Each row is one of 7 point defects in crystals that contain hafnium. The columns give maximum atomic spin moment and gap between filled and empty levels. Every value was calculated with PBEsol, using CP2K 2026.2.

| crystal | crystal structure | defect | max. spin moment of an atom (μB) | gap between filled and empty levels (eV) |
|---|---|---|---|---|
| HfSiC2 | P3m1 | La-doped, cell of 48 atoms | 0.60 | 0.296 |
| HfWO5 | Pmc2_1 | 5% P | 0.95 | 1.099 |
| Hf3N4 | I-43d | 16.7% Mn | 2.74 | 0.447 |
| HfO2 | P4_2/nmc | Hf vacancy, cell of 47 atoms | 0.68 | 0.200 |
| HfTiSO | P3m1 | O vacancy, cell of 35 atoms | 0.00 | 0.000 |
| HfGeO4 | I4_1/a | Al-doped, cell of 24 atoms | 0.13 | 0.000 |
| HfTiO4 | Pmc2_1 | 6.25% N | 0.81 | 0.695 |

The maximum atomic spin moment and the gap between filled and empty levels tend to rise together. Crystals with a larger maximum atomic spin moment mostly have a larger gap between filled and empty levels. Not every pair fits. For Hf3N4 with 16.7% Mn, the maximum atomic spin moment is 2.74 μB, larger than the 0.95 μB of HfWO5 with 5% P. Its gap between filled and empty levels of 0.447 eV is smaller than the 1.099 eV of HfWO5 with 5% P.